### Results for crystals of four elements: net spin moments per atom

The following table lists 8 crystals of four elements together with their net spin moments per atom, values that were obtained from r2SCAN calculations carried out in VASP 6.6.1. The geometries were not relaxed anew here, but taken from an earlier relaxation with PBE+U. Whereas the other quantities were calculated, the mean atomic mass is obtained directly from the formula of each crystal.

```
crystal            mean atomic mass (u)  net moment per atom (μB)
CsFeHgF6 (Imma)                   55.93                     0.000
SrMn2B2O6 (I-42m)                 28.65                     0.000
Li2V3SeO8 (R-3m)                  26.69                     0.357
Ca2NiO3F (P4/nmm)                 29.41                     0.143
GaCoAu2F7 (Imma)                  59.60                     0.274
Y2MnSbO7 (Imma)                   42.41                     0.364
MnZnFe4O8 (F-43m)                 33.69                     1.071
CsMnSnF7 (Cmcm)                   43.95                     0.000
```

Li2V3SeO8 and Y2MnSbO7 share almost the same net spin moment per atom (0.357 μB as against 0.364 μB), and yet the mean atomic mass of Li2V3SeO8, 26.69 u, stands clearly apart from the 42.41 u of Y2MnSbO7. For the crystals considered here, knowing the net spin moment per atom says little about the mean atomic mass, as no consistent relation between them can be seen. Averaging the net spin moment per atom separately gives 0.104 μB for the 4 crystals that contain fluorine and 0.448 μB for the rest of the table.